# Band gaps of crystals that contain sulfur

This table holds the calculated band gaps of 10 crystals that contain sulfur. The calculations were done in CP2K at the rev-vdW-DF2 level. For the geometry, we used structures that had already been relaxed with PBE. Keep in mind that the mean atomic mass comes from the chemical formula, not from the calculations.

```
crystal,mean atomic mass (u),band gap (eV)
Ge4Te2SeS (Pmm2),82,0.2
ZrAg2WS6 (R3),68,0.3
TiAg2WS6 (R3),64,0.3
Pb4Te2SeS (Pmm2),149,0.4
Zr3PtS8 (R-3m),60,0.4
Li3Bi2PS6 (P-3m1),55,0.5
Nb2Pd3S8 (Pbam),59,0.7
AgGaS2 (I-42d),60,0.7
ScInS3 (P6_3/mmc),51,0.9
Zn3Cd2S5 (R3m),58,1.2
```

On the whole, a larger band gap tends to come with a lower mean atomic mass. An exception: Pb4Te2SeS has a band gap of 0.4 eV and ZrAg2WS6 one of 0.3 eV, so the band gap of Pb4Te2SeS is larger. Even so, the mean atomic mass of Pb4Te2SeS (149 u) is higher than that of ZrAg2WS6 (68 u). Of all crystals here, Ge4Te2SeS comes out with the smallest band gap, 0.2 eV. At the other end is Zn3Cd2S5, with 1.2 eV.